### Calculated ionisation energy, electron affinity and minimum direct gap of single layers

Using VASP 6.6.1 at the r2SCAN+rVV10 level, the ionisation energy, electron affinity and minimum direct gap were worked out for 12 single layers, as the table shows. Before these calculations, the crystal structures had been relaxed with r2SCAN.

| crystal | ionisation energy (eV) | electron affinity (eV) | minimum direct gap (eV) |
|---|---|---|---|
| GeAsSe | 5.94 | 3.72 | 2.254 |
| Mo2SeS3 | 5.97 | 4.30 | 1.706 |
| PbBr2 | 7.28 | 4.13 | 3.596 |
| PbAsSe | 6.00 | 5.03 | 0.974 |
| Hf3Te2Se3S | 5.15 | 4.76 | 0.522 |
| Hf2TiSe6 | 5.74 | 5.36 | 0.380 |
| CdI2 | 6.63 | 3.46 | 3.219 |
| HfSe2 | 5.95 | 4.92 | 1.831 |
| ScCl3 | 8.56 | 4.18 | 4.385 |
| ZnI2 | 6.35 | 3.07 | 3.370 |
| Hf4Te5Se3 | 4.93 | 4.77 | 0.211 |
| ZrSe2 | 6.03 | 5.14 | 1.451 |

Where the minimum direct gap was larger, the ionisation energy was usually higher too. A counterexample came from GeAsSe and PbAsSe: with 2.254 eV the minimum direct gap of GeAsSe was larger than the 0.974 eV of PbAsSe, but its ionisation energy of 5.94 eV was lower than 6.00 eV. A similar departure appeared when HfSe2 was set beside ZrSe2. Although the minimum direct gap of HfSe2 was larger, at 1.831 eV to 1.451 eV, its ionisation energy was lower, at 5.95 eV against 6.03 eV. The highest ionisation energy belonged to ScCl3 (8.56 eV), the lowest to Hf4Te5Se3 (4.93 eV). For the 8 crystals that contain selenium, the average ionisation energy was 5.71 eV. The remaining crystals averaged 7.21 eV.